Density of states near the Fermi level and Fermi velocity of crystals of two elements: Calculated Values

The density of states near the Fermi level and Fermi velocity of 16 crystals of two elements were computed in GPAW at the WC level and are listed here. All calculations use structures previously relaxed with PBE. The mean atomic mass column is derived from each formula rather than computed.

| crystal | structure | DOS within 0.2 eV of the Fermi level (states/eV per atom) | mean Fermi velocity (×10⁵ m/s) | mean atomic mass (u) |
|---|---|---|---|---|
| SiSn | I-4m2 | 0.42 | 12.05 | 73 |
| In2Pt | antifluorite | 0.39 | 10.99 | 142 |
| TaC | rock salt | 0.32 | 9.43 | 96 |
| GaAs | NiAs type | 0.44 | 8.65 | 72 |
| GePb | zinc blende | 0.20 | 8.11 | 140 |
| CoSi2 | fluorite | 0.35 | 7.35 | 38 |
| MoN | NiAs type | 0.48 | 6.79 | 55 |
| InBi | P4/nmm | 0.29 | 6.42 | 162 |
| TaSi | I-4m2 | 0.53 | 6.32 | 105 |
| TiSi | Cmmm | 0.60 | 4.27 | 38 |
| TiSi | I-4m2 | 0.41 | 4.01 | 38 |
| FeN | zinc blende | 0.66 | 3.60 | 35 |
| FeNi | R-3m | 0.92 | 3.47 | 57 |
| AlFe3 | Fm-3m | 0.89 | 2.49 | 49 |
| Fe3Ni | Cu3Au type | 1.34 | 2.48 | 57 |
| TaGe | I4_1md | 0.88 | 2.31 | 127 |

Where the density of states near the Fermi level is higher, the Fermi velocity is usually lower. The tendency fails for SiSn and InBi. Although SiSn has the higher density of states near the Fermi level, 0.42 states/eV per atom against 0.29 states/eV per atom, its Fermi velocity of 12.05 ×10⁵ m/s is higher than the 6.42 ×10⁵ m/s of InBi.

Another case runs against the trend. In2Pt has a higher density of states near the Fermi level than GePb, 0.39 states/eV per atom against 0.20 states/eV per atom, but its Fermi velocity of 10.99 ×10⁵ m/s is higher than the 8.11 ×10⁵ m/s of GePb. A mean Fermi velocity of 3.01 ×10⁵ m/s holds for the 4 crystals that contain iron. The remaining ones average 7.22 ×10⁵ m/s.